The table below lists the maximum atomic spin moment and gap between filled and empty levels of 13 point defects in crystals that contain silver, all calculated with HSE06 in VASP. The crystal structures used here had been relaxed beforehand with PBE.

```
crystal     crystal structure                                                             defect  max. spin moment of an atom (μB)  gap between filled and empty levels (eV)
Cs2CrAgCl6              P-3m1                                       Cl vacancy, cell of 29 atoms                              3.68                                      2.39
K2AgBi                   Cmcm                                                           12.5% Ge                              0.25                                      0.79
CuAg3I4                 P-43m                                   H interstitial, cell of 33 atoms                              0.11                                      0.71
AgBiP2Se6                   –            P-on-Se antisite (3-fold site), sheet, cell of 30 atoms                              0.18                                      0.68
AgBiP2S6                    –                                  Pb-doped, sheet, cell of 30 atoms                              0.06                                      0.39
AgI                     I-4m2  Se-doped, +3% biaxial strain in the (001) plane, cell of 32 atoms                              0.27                                      0.33
CuAgHgI4                 P222                                         In-doped, cell of 28 atoms                              0.24                                      0.22
YAgF4                    R-3m                                       Ag vacancy, cell of 23 atoms                              0.24                                      0.16
Cs2InAgCl6              Fm-3m                                                           8.33% Se                              0.56                                      0.00
Li4AgCl5               I4/mmm                                                             10% Se                              0.37                                      0.00
In2CuAgTe4                I-4                                         Pb-doped, cell of 32 atoms                              0.10                                      0.00
InAgPCl                    Cm                11.1% Mg, +4.5% biaxial strain in the (10-10) plane                              0.11                                      0.00
GaAgO2               P6_3/mmc                                       Ga vacancy, cell of 31 atoms                              0.42                                      0.00
```

In this table, the gap between filled and empty levels and the maximum atomic spin moment show no clear relation to each other. The maximum atomic spin moment is largest for the Cl vacancy in Cs2CrAgCl6, at 3.68 μB, and smallest for Pb-doped AgBiP2S6, at 0.06 μB. The 4 crystals that contain chlorine have a mean maximum atomic spin moment of 1.18 μB, the others one of 0.21 μB.